The table lists mean nearest-neighbour distance and density of states near the Fermi level for 6 crystals of space group Pnma that contain silicon, calculated with PBE in VASP. The mean atomic mass follows directly from the formula of each crystal and is not a result of the calculations.

```
crystal	mean nearest-neighbour distance (Å)	DOS within 0.2 eV of the Fermi level (states/eV per atom)	mean atomic mass (u)
LaSi	2.8309	0.9	83.5
CeSi	2.7547	2.9	84.1
ZrSi	2.6098	0.3	59.7
HfSi	2.5904	0.2	103.3
RuSi	2.4533	0.7	64.6
PtSi	2.4373	0.2	111.6
```

The table shows a tendency for the mean nearest-neighbour distance to be larger in crystals whose density of states near the Fermi level is higher. An exception is CeSi: its density of states near the Fermi level is higher than that of LaSi (2.9 states/eV per atom against 0.9 states/eV per atom), but its mean nearest-neighbour distance is smaller (2.7547 Å against 2.8309 Å).